## Effective electron mass, elastic constant C13, elastic constant C33 and elastic constant C12 for a set of crystals of space group P3m1

This table holds calculated effective electron mass, elastic constant C13, elastic constant C33 and elastic constant C12 for 16 crystals of space group P3m1. The method is PBEsol, the program GPAW.

```
crystal     electron mass (mₑ)  C13 (GPa)  C33 (GPa)  C12 (GPa)
Zn2PI                    0.179          8         35      39.88
SrAlSnH                  0.215         20         51      33.29
LiGaS2                   0.188         23         61      40.46
CaMgTe2                  0.210         26         44      25.02
Mg2HgTe2Se               0.066         27         62      32.79
MgCd2Te2Se               0.091         29         67      33.79
LiCrPBr                  1.111         29         82      39.35
Al4SbAs3                 0.143         34        137      45.37
GaAlAs2                  0.083         34        150      48.86
AlGa5As6                 0.034         36        142      44.42
Al3SbAsP                 0.327         37        135      42.73
Zn3CdS4                  0.156         47        141      55.06
BeHgS2                   0.139         50        182      45.47
CdSiCS                   0.316         60        330      64.76
Zr2HfPb3O9               0.351         85        187     106.44
ZrGeC2                   0.516        113        210      93.25
```

No clear link between effective electron mass and elastic constant C13 appears in these data. For the 3 crystals that contain phosphorus, the mean effective electron mass is 0.539 mₑ. For the rest it is 0.193 mₑ.